**Crystals of space group Cm: calculated band gap, volume per atom, density and lattice parameter c**

For 8 crystals of space group Cm we collect here the band gap, volume per atom, density and lattice parameter c, obtained from calculations with SCAN in GPAW 26.7.0.

| crystal | band gap (eV) | volume per atom (Å³) | density (g/cm³) | c (Å) |
|---|---|---|---|---|
| Al2GaInSb4 | 0.55 | 30.138 | 5.00 | 7.62 |
| Cd12Te2Se9S | 0.96 | 29.170 | 5.57 | 7.53 |
| Mg8TeSeS6 | 2.45 | 24.221 | 2.54 | 7.09 |
| Mg5Zn3TeSeS6 | 1.89 | 22.884 | 3.25 | 6.98 |
| Zn8TeSeS6 | 1.39 | 20.729 | 4.62 | 6.72 |
| Si5Ge4SnC2 | 0.00 | 18.155 | 4.37 | 7.46 |
| LuGaO3 | 2.98 | 16.377 | 5.94 | 5.48 |
| Hf2Si2SO7 | 3.81 | 12.117 | 6.36 | 6.09 |

Crystals with a larger volume per atom mostly show a larger lattice parameter c too, even if a few do not follow this pattern. A counterexample is provided by Mg5Zn3TeSeS6 and Si5Ge4SnC2. With a volume per atom of 22.884 Å³, Mg5Zn3TeSeS6 lies above Si5Ge4SnC2 at 18.155 Å³, but its lattice parameter c, at 6.98 Å, is smaller than the 7.46 Å found for Si5Ge4SnC2. In this set, no crystal exceeds Al2GaInSb4 in volume per atom (30.138 Å³), and none falls below Hf2Si2SO7 (12.117 Å³).

Not every crystal considered here need be one that can be made. Some exist only on paper, and calculations of this kind cannot settle the question.